The following 11 crystals of space group Pmm2 are listed with their densities of states near the Fermi level, as calculated in GPAW with PBE. The crystal structures were relaxed beforehand with r2SCAN. Mean atomic mass: from the formula, not from the calculations.

```
crystal,DOS within 0.2 eV of the Fermi level (states/eV per atom),mean atomic mass (u)
TiVSi2,0.59,38.7
Ti2TaNbSi4,0.55,60.2
Ti3NbSi2Ge2,0.54,54.7
Ti3MoSi2Ge2,0.53,55.1
ZrHfV2Si4,0.50,60.5
ZrHfTa2Si4,0.46,93.0
TiTaSi2,0.41,71.2
ZrHfMo2N4,0.31,64.7
Ag3Sb,0.29,111.3
Si5Pb3,0.23,95.3
SiGeSn2,0.06,84.5
```

Density of states near the Fermi level ranges from 0.06 states/eV per atom for SiGeSn2 to 0.59 states/eV per atom for TiVSi2. As a tendency, density of states near the Fermi level is lower in crystals whose mean atomic mass is higher. The tendency does not hold for ZrHfTa2Si4 and ZrHfMo2N4. Although the mean atomic mass of ZrHfTa2Si4 (93.0 u) is higher than that of ZrHfMo2N4 (64.7 u), its density of states near the Fermi level (0.46 states/eV per atom) is higher than that of ZrHfMo2N4 (0.31 states/eV per atom).